Below, 17 crystals that contain oxygen are listed together with their transverse speed of sound, longitudinal speed of sound and volume per atom. All values were obtained from calculations with r2SCAN in VASP 6.6.1.

```
crystal           structure  transverse speed of sound (km/s)  longitudinal speed of sound (km/s)  volume per atom (Å³)
Mg2SiO4              spinel                              6.06                                10.2                 9.322
TiO2                   Pbcn                              4.75                                 9.2                10.263
NbAlO4                 P2/c                              4.35                                 8.3                10.022
NaSbO3     cubic perovskite                              4.75                                 8.0                11.877
WO3                  P6/mmm                              4.35                                 7.5                15.067
SnO2                   Pa-3                              3.91                                 7.2                11.042
SrZrO3                 Pnma                              4.07                                 7.2                13.930
Ca4P2O               I4/mmm                              4.31                                 7.1                21.756
HfGeO4              P-42_1m                              3.93                                 7.1                10.878
Ba2NbAlO6             Fm-3m                              4.05                                 7.0                12.669
RuWO4                  Cmmm                              3.45                                 6.8                10.886
HfSnO4                 Cmmm                              3.60                                 6.7                12.265
Ba2HfTiO6              P4mm                              3.79                                 6.4                13.721
LuWO4                  Cmmm                              3.01                                 5.9                12.635
LaYO3                  P3m1                              2.49                                 5.5                14.989
Cd2SnO4              spinel                              2.44                                 5.4                13.988
Gd2O3                 P-4m2                              2.52                                 4.9                16.310
```

Among the crystals listed, Mg2SiO4 has the highest transverse speed of sound, at 6.06 km/s, and Cd2SnO4 the lowest, at 2.44 km/s. A general tendency is observed for the longitudinal speed of sound and the transverse speed of sound to rise together. One departure is seen for SnO2, whose longitudinal speed of sound of 7.2 km/s is higher than the 7.1 km/s of Ca4P2O, while its transverse speed of sound of 3.91 km/s is lower than the 4.31 km/s of Ca4P2O.